The following table contains the maximum shift of a host atom, outward shift of the neighbours and defect formation energy of 9 point defects in crystals that contain gallium. These values were obtained by calculation with MACE-MPA-0+D3(BJ), run in MACE 0.3.16.

| crystal | crystal structure | defect | max. shift of a host atom (Å) | mean outward shift of neighbours (Å) | defect formation energy (eV) |
|---|---|---|---|---|---|
| GaAs | zinc blende | Ga-on-As antisite, cell of 32 atoms | 0.021 | 0.0 | 0.7 |
| GaSe | P-6m2 | Ga-on-Se antisite (site 1 of 2), cell of 32 atoms | 0.042 | 0.0 | 1.5 |
| GaInAs2 | P3m1 | Ga-on-As antisite (next to 4 In), cell of 32 atoms | 0.086 | 0.0 | 1.2 |
| GaIn3Te2Se2 | P3m1 | Se vacancy (next to 3 In), cell of 31 atoms | 0.320 | -0.3 | 2.4 |
| Ga4GeO8 | C2/m | Ga vacancy (6-fold site), cell of 25 atoms | 0.333 | 0.1 | 10.0 |
| ScAl2GaO6 | Cm | Al vacancy (site 1 of 2), cell of 29 atoms | 0.353 | 0.2 | 12.9 |
| Ga6PN5 | Cm | Ga vacancy (site 2 of 6), cell of 23 atoms | 0.420 | 0.2 | 4.8 |
| AlGa3O6 | Cm | O vacancy (site 5 of 6), cell of 29 atoms | 0.427 | -0.1 | 4.9 |
| Al5GaAs6 | Pmm2 | Al vacancy (site 3 of 3), cell of 23 atoms | 0.773 | 0.2 | 3.6 |

Of the crystals in the table, the Al vacancy in ScAl2GaO6 had the highest defect formation energy, at 12.9 eV, and the Ga-on-As antisite in GaAs the lowest, at 0.7 eV. The maximum shift of a host atom and the defect formation energy generally rose together: a larger maximum shift of a host atom mostly went with a higher defect formation energy. One exception was the Al vacancy in Al5GaAs6, whose maximum shift of a host atom of 0.773 Å was larger than the 0.333 Å of the Ga vacancy in Ga4GeO8, while its defect formation energy, 3.6 eV, was lower than that of the Ga vacancy in Ga4GeO8, 10.0 eV. The 3 crystals that contain oxygen had a mean defect formation energy of 9.3 eV, compared with 2.4 eV for the others.